Computed band gap, volume per atom and density for crystals of space group R3m that contain zinc

With r2SCAN in VASP, the band gap, volume per atom and density were calculated for 15 crystals of space group R3m that contain zinc. The table collects the results. Of the listed quantities, only the mean atomic mass is not a calculated result, since the formula fixes it.

\begin{tabular}{lrrrr}
\hline
crystal & band gap (eV) & mean atomic mass (u) & volume per atom (Å³) & density (g/cm³) \\
\hline
Zn3Cd2Se2S3 & 1.75 & 67.5 & 23.12 & 4.8 \\
Zn2CuGeO4 & 0.00 & 41.4 & 12.09 & 5.7 \\
ZnHg7Te5Se3 & 0.00 & 146.5 & 32.44 & 7.5 \\
Zn8Se5S3 & 1.94 & 63.4 & 21.50 & 4.9 \\
ZnHg4Te5 & 0.00 & 150.6 & 34.14 & 7.3 \\
Zn4CdTe4Se & 0.81 & 96.3 & 28.63 & 5.6 \\
Zr3TiZn8 & 0.00 & 70.4 & 16.09 & 7.3 \\
MgZnIN & 0.00 & 57.6 & 17.09 & 5.6 \\
ZnAl4As4S & 1.82 & 50.5 & 22.27 & 3.8 \\
Zn3Cd2Te4Se & 1.01 & 101.0 & 29.92 & 5.6 \\
Zn2TeSe & 1.04 & 84.3 & 25.62 & 5.5 \\
MgZn4S5 & 2.83 & 44.6 & 20.14 & 3.7 \\
Zn4GeO5 & 0.74 & 41.4 & 12.61 & 5.5 \\
LuYZn17 & 0.00 & 72.4 & 15.36 & 7.8 \\
ZnFe4NiO8 & 0.63 & 34.0 & 10.63 & 5.3 \\
\hline
\end{tabular}

Of all entries, ZnHg4Te5 has the largest volume per atom (34.14 Å³) and ZnFe4NiO8 the smallest (10.63 Å³). Sorting by volume per atom brings out a trend: the mean atomic mass is mostly higher where the volume per atom is larger, even if not in every case. One exception is ZnAl4As4S: its volume per atom is larger than that of LuYZn17 (22.27 Å³ against 15.36 Å³), yet its mean atomic mass is lower, at 50.5 u against 72.4 u. For the crystals that contain tellurium, 5 in number, the mean volume per atom is 30.15 Å³. The rest come to 17.09 Å³.

As with any set of calculations of this kind, it remains open whether every crystal can be made. Some are known only on paper.